**Minimum direct gap, mean nearest-neighbour distance and density of crystals that contain magnesium**

The table lists minimum direct gap, mean nearest-neighbour distance and density for 16 crystals that contain magnesium. All values were calculated at the r2SCAN+rVV10 level with VASP.

\begin{tabular}{lrrrr}
\hline
crystal & structure & minimum direct gap (eV) & mean nearest-neighbour distance (Å) & density (g/cm³) \\
\hline
KMgF3 & cubic perovskite & 8.69 & 2.1402 & 3.2 \\
MgF2 & fluorite & 8.06 & 2.1173 & 3.5 \\
CaMgC2O6 & R-3 & 6.16 & 1.4750 & 2.9 \\
Mg2SO & P4/mmm & 3.98 & 2.3707 & 2.9 \\
Mg2IBr3 & P3m1 & 3.70 & 2.7216 & 4.1 \\
MgC2 & rutile & 3.16 & 1.5491 & 2.1 \\
MgTe & R3m & 3.13 & 2.7876 & 3.8 \\
MgTe & zinc blende & 3.09 & 2.7881 & 3.8 \\
MgZrO3 & P4mm & 3.04 & 2.0113 & 3.9 \\
MgTe & NiAs type & 2.76 & 2.9623 & 4.9 \\
MgCdTe2 & I-42d & 2.10 & 2.7938 & 4.8 \\
MgAgBO3 & P6\_3/mmc & 2.07 & 1.6942 & 5.1 \\
BaMg2As2 & P-3m1 & 2.02 & 2.8251 & 4.2 \\
BaMg2Sb2 & P-3m1 & 1.92 & 3.0192 & 4.4 \\
MgCd2Te3 & I-4m2 & 1.70 & 2.8044 & 5.1 \\
MgSnTeS & R3m & 1.09 & 2.7982 & 4.9 \\
\hline
\end{tabular}

In most cases, the higher the density, the smaller the minimum direct gap. The tendency does not hold for MgF2 compared with MgC2. Although MgF2 has the higher density (3.5 g/cm³, against 2.1 g/cm³ for MgC2), its minimum direct gap of 8.06 eV is larger than the 3.16 eV of MgC2. The largest minimum direct gap in the table is that of KMgF3 (8.69 eV), the smallest that of MgSnTeS (1.09 eV).